The table lists 8 crystals that contain silicon with their density of states near the Fermi level, volume per atom, minimum optical phonon frequency and density. All values were calculated with r2SCAN in the unnamed plane-wave code.

| crystal | structure | DOS within 0.2 eV of the Fermi level (states/eV per atom) | volume per atom (Å³) | min. optical phonon at Γ (cm⁻¹) | density (g/cm³) |
|---|---|---|---|---|---|
| CaSi2 | I4_1/amd | 0.2 | 20.45 | 128 | 2.605 |
| Si3C | P-4m2 | 0.1 | 14.70 | 205 | 2.718 |
| VSiC2 | P3m1 | 0.4 | 10.90 | 115 | 3.925 |
| BaPtSi3 | I4mm | 0.3 | 19.72 | 118 | 7.017 |
| LuTiSi | P4/nmm | 0.8 | 19.38 | 95 | 7.167 |
| NbWSi4 | P4/mmm | 0.2 | 13.98 | 169 | 7.703 |
| ThTc2Si2 | I4/mmm | 0.9 | 17.79 | 77 | 9.036 |
| PtWSi | half-Heusler | 1.1 | 17.11 | 174 | 13.170 |

Crystals with a higher density mostly have a higher density of states near the Fermi level as well. NbWSi4 and VSiC2 break the tendency. With 7.703 g/cm³, NbWSi4 has a higher density than VSiC2, which has 3.925 g/cm³. Yet the density of states near the Fermi level of NbWSi4, 0.2 states/eV per atom, is lower than that of VSiC2, 0.4 states/eV per atom. The density of states near the Fermi level ranges from 0.1 states/eV per atom for Si3C to 1.1 states/eV per atom for PtWSi.